## Crystals that contain carbon: calculated volume per atom and band gap

The volume per atom and band gap of 13 crystals that contain carbon were calculated with r2SCAN+D3(BJ)-ATM, using the unnamed plane-wave code, and are collected in the table. The mean atomic mass is not a result of the calculations but follows directly from the chemical formula.

```
crystal    structure  mean atomic mass (u)  volume per atom (Å³)  band gap (eV)
H3CF          P2_1/c                  6.81                 8.943           7.73
H6C8S           P2_1                  8.95                10.409           2.88
HfMoCN          P3m1                 75.11                11.090           0.00
Al4C3           R-3m                 20.57                11.365           1.70
Si2CO6          C222                 18.24                11.450           6.70
TaSiC2          P3m1                 58.26                12.179           0.00
Ti6AlSiC4      P-6m2                 32.53                12.214           0.00
Ti8C5           R-3m                 34.08                12.234           0.00
Ti2GeC      P6_3/mmc                 45.09                13.158           0.00
HC4BrN           P-1                 20.42                13.648           1.63
HC4IN            P-1                 27.14                15.245           1.45
CaC2            C2/m                 21.37                15.958           2.59
K2PdC2         P-3m1                 41.73                23.384           1.60
```

The 3 crystals that contain titanium have a mean band gap of 0.00 eV, the others one of 2.63 eV. In most cases, the mean atomic mass is lower where the band gap is larger. The tendency does not hold for CaC2 relative to HC4BrN: with 2.59 eV against 1.63 eV, CaC2 has the larger band gap, but its mean atomic mass of 21.37 u is higher than that of HC4BrN, 20.42 u. Another exception is found in K2PdC2 relative to Ti6AlSiC4: the band gap is larger for K2PdC2 (1.60 eV versus 0.00 eV), whereas the mean atomic mass is higher for K2PdC2 (41.73 u versus 32.53 u).